**Elastic constant C44, elastic constant C11 and formation energy of crystals of space group F-43m**

Elastic constant C44, elastic constant C11 and formation energy were calculated for 16 crystals of space group F-43m with PET-OMat-S in UPET and are collected below.

```
crystal   C44 (GPa)  C11 (GPa)  formation energy (eV/atom)
Mg2CdSn        13.2      35.44                      −0.031
TaMnAlNi      104.8     238.50                      −0.330
LiMgAuSn       32.7      55.21                      −0.399
Zr5SiN8        99.9     319.31                      −1.396
LiTiFePt       52.8     136.35                      −0.385
Fe2CoPb        70.4     146.19                       0.372
TiNbCo4       119.8     310.83                      −0.237
ScHfGaAu       47.0     112.58                      −0.504
LiInAuSn        3.8      45.87                      −0.234
TiCoNiMo       85.5     245.09                      −0.055
Li2CuSb        52.0      68.30                      −0.419
NiCuRuMo       95.0     178.41                       0.158
NiCu2Sn        71.0     133.69                      −0.044
TiCuPbH6       27.6      82.90                       0.226
ZrTiIrMo       62.9     318.64                      −0.541
CaZrPt4        78.5     242.79                      −0.833
```

TiNbCo4 has the highest elastic constant C44 in the table, 119.8 GPa. LiInAuSn has the lowest, 3.8 GPa. In most rows a higher elastic constant C11 goes with a higher elastic constant C44. ZrTiIrMo vs NiCuRuMo: the elastic constant C11 of ZrTiIrMo is higher (318.64 GPa vs 178.41 GPa), its elastic constant C44 lower (62.9 GPa vs 95.0 GPa). Contrary to the trend. Mean elastic constant C44: 30.2 GPa for the 4 crystals that contain tin, 74.7 GPa for the others.